### The Debye temperature, longitudinal speed of sound and density of crystals of space group Pmn2_1, as calculated

Here are 14 crystals of space group Pmn2_1 with their Debye temperature, longitudinal speed of sound and density, calculated with PBEsol using the unnamed code.

```
crystal   elastic Debye temperature (K)  longitudinal speed of sound (km/s)  density (g/cm³)
YTaO4                            250.11                                 5.5            4.258
ZnHgSe2                          192.58                                 3.5            6.943
Ca2Cl3F                          310.11                                 4.5            2.748
ScTaO4                           306.96                                 5.9            4.149
SiGe7                            362.98                                 5.2            4.976
Ge7C                             369.81                                 5.2            5.470
In2SeS                           209.05                                 3.2            5.785
CaPbH4                           255.44                                 3.4            5.622
GaAlSb2                          265.77                                 4.3            4.899
GdYSc2O6                         549.98                                 7.0            5.893
CdBi2O6                          344.51                                 4.5            8.127
FePI                             411.33                                 5.4            6.814
NbVO4                            447.35                                 5.6            4.876
NiRuSi2                          582.74                                 7.2            7.101
```

The highest longitudinal speed of sound belongs to NiRuSi2 (7.2 km/s), while In2SeS has the lowest (3.2 km/s). Crystals with a higher Debye temperature mostly have a higher longitudinal speed of sound as well, though not in every case. Compare CdBi2O6 with YTaO4. The Debye temperature of CdBi2O6 is higher (344.51 K against 250.11 K), and still its longitudinal speed of sound of 4.5 km/s is lower than that of YTaO4, which is 5.5 km/s.